The table below lists the outward shift of the neighbours, defect formation energy, maximum shift of a host atom and maximum gap near the Fermi level of 8 point defects in crystals that contain antimony, all calculated with r2SCAN in VASP 6.6.1.

| crystal | crystal structure | defect | mean outward shift of neighbours (Å) | defect formation energy (eV) | max. shift of a host atom (Å) | max. gap near the Fermi level (eV) |
|---|---|---|---|---|---|---|
| Na2Sb4O11 | R-3c | Na vacancy, cell of 33 atoms | 0.1 | 5.755 | 0.070 | 1.56 |
| CoSbS | P2_13 | S vacancy, cell of 23 atoms | 0.0 | 3.254 | 0.362 | 0.28 |
| Sb4Te3Se3 | – | Sb vacancy (site 1 of 4), sheet, cell of 19 atoms | -0.4 | 1.916 | 2.461 | 0.52 |
| GaSb3Te2Se4 | – | Sb vacancy (site 1 of 3), sheet, cell of 19 atoms | 0.0 | 1.909 | 0.257 | 0.27 |
| Al4SbAs2P | I-4 | Sb-on-P antisite, cell of 32 atoms | 0.2 | 1.144 | 0.200 | 1.33 |
| Al8SbAs7 | Pm | Sb-on-As antisite (site 6 of 7), cell of 32 atoms | 0.1 | 1.017 | 0.157 | 1.57 |
| Al2GaSbAs2 | P3m1 | Ga-on-Al antisite (next to 1 As and 3 Sb), cell of 24 atoms | 0.0 | 0.101 | 0.022 | 0.32 |
| InAlSb2 | P3m1 | In-on-Al antisite, cell of 36 atoms | 0.1 | -0.024 | 0.126 | 0.83 |

The maximum gap near the Fermi level ranges from 0.27 eV for the Sb vacancy in GaSb3Te2Se4 up to 1.57 eV for the Sb-on-As antisite in Al8SbAs7. Broadly speaking, crystals whose outward shift of the neighbours is larger mostly have a larger maximum gap near the Fermi level too. Comparing the S vacancy in CoSbS and the Sb vacancy in Sb4Te3Se3 shows an exception. The outward shift of the neighbours is larger for the S vacancy in CoSbS (0.0 Å) than for the Sb vacancy in Sb4Te3Se3 (-0.4 Å). The maximum gap near the Fermi level, however, is smaller for the S vacancy in CoSbS (0.28 eV) than for the Sb vacancy in Sb4Te3Se3 (0.52 eV).